We calculated the band gap and lattice parameter a of 9 crystals of space group Immm that contain aluminium with LDA, running the calculations in SIESTA. The table gathers the results. Unlike the other values, the mean atomic mass is simply worked out from the formula of each crystal.

```
crystal   band gap (eV)  mean atomic mass (u)  a (Å)
Al2GaN3           2.592                 27.62   2.89
AlO               1.635                 21.49   3.15
Hf2AlSi2          0.000                 88.03   3.80
Al2Cu             0.000                 39.17   2.73
Al2BN3            2.496                 17.80   2.69
TiAl2             0.000                 33.94   2.77
ScAl2N3           1.199                 23.49   2.94
YAl2N3            1.153                 30.82   3.01
Al2Ni             0.000                 37.55   3.09
```

The 4 crystals that contain nitrogen have a mean band gap of 1.860 eV. For the others the mean is 0.327 eV. A crystal with a larger band gap will, more often than not, have a lower mean atomic mass. The trend breaks for Al2GaN3 and AlO: Al2GaN3 has a larger band gap (2.592 eV, against 1.635 eV for AlO), but the mean atomic mass of Al2GaN3 is higher, at 27.62 u against 21.49 u. Keep in mind that LDA tends to give band gaps that are smaller than measured values.